**Films with (001) faces: ionisation energy, band gap and surface energy**

Listed below are 7 films with (001) faces with their ionisation energy, band gap and surface energy, as obtained from LDA calculations in VASP 6.6.1.

```
crystal	crystal structure	film	ionisation energy (eV)	band gap (eV)	surface energy (J/m²)
LiF(001)	rock salt	5.9 Å	8.0	7.1	0.49
TiO2(001)	rutile	14.6 Å	6.3	2.2	1.63
RbF(001)	rock salt	8.2 Å	6.1	5.1	0.23
MgSe(001)	rock salt	10.9 Å	5.5	1.9	0.46
CaO(001)	rock salt	14.2 Å	4.4	3.1	0.85
LiBeAs(001)	P4/nmm	6.1 Å	3.5	1.2	0.41
YN(001)	rock salt	7.2 Å	3.4	0.2	1.25
```

A higher ionisation energy mostly goes with a larger band gap in this set. The tendency does not hold in every case. Compare TiO2(001) and RbF(001): the former has the higher ionisation energy (6.3 eV against 6.1 eV), but its band gap is smaller (2.2 eV against 5.1 eV). The highest ionisation energy in the table belongs to LiF(001) (8.0 eV), the lowest ionisation energy to YN(001) (3.4 eV).